For 9 point defects in crystals that contain titanium, the maximum atomic spin moment and gap between filled and empty levels listed in the table are results of calculations carried out with SIESTA at the PBE+U level. All crystals were first relaxed at the PBEsol level, and these structures were then used throughout.

| crystal | crystal structure | defect | max. spin moment of an atom (μB) | gap between filled and empty levels (eV) |
|---|---|---|---|---|
| ZrHf2TiO8 | P-42m | Ta-doped, cell of 48 atoms | 0.51 | 0.177 |
| BaSrTi2O6 | P4mm | Ti vacancy (site 1 of 2), cell of 29 atoms | 0.62 | 0.000 |
| TiO2 | I4_1/amd | 25% V, +0.75% biaxial strain in the (001) plane | 0.96 | 1.752 |
| MgTi2P2O10 | P2_1/c | Ti interstitial, cell of 31 atoms | 0.71 | 0.000 |
| ZrTi2Pb3O9 | Pm | Fe-doped, cell of 30 atoms | 3.53 | 0.581 |
| ZrHfTi2O8 | Pm | In-doped, cell of 24 atoms | 0.16 | 0.000 |
| LuScTi2O7 | C2 | 25% V | 0.91 | 1.404 |
| HfTiO4 | I-4m2 | Ga-doped, −1.6% biaxial strain in the (001) plane, cell of 30 atoms | 0.10 | 0.000 |
| ZrTiO4 | Pmc2_1 | Ti interstitial, cell of 25 atoms | 1.14 | 0.463 |

The data suggest that the gap between filled and empty levels is generally larger in crystals whose maximum atomic spin moment is larger. One pair that goes against it is the Ti interstitial in MgTi2P2O10 and Ta-doped ZrHf2TiO8. Although the Ti interstitial in MgTi2P2O10 has the larger maximum atomic spin moment, 0.71 μB compared with 0.51 μB, its gap between filled and empty levels of 0.000 eV is smaller than the 0.177 eV of Ta-doped ZrHf2TiO8.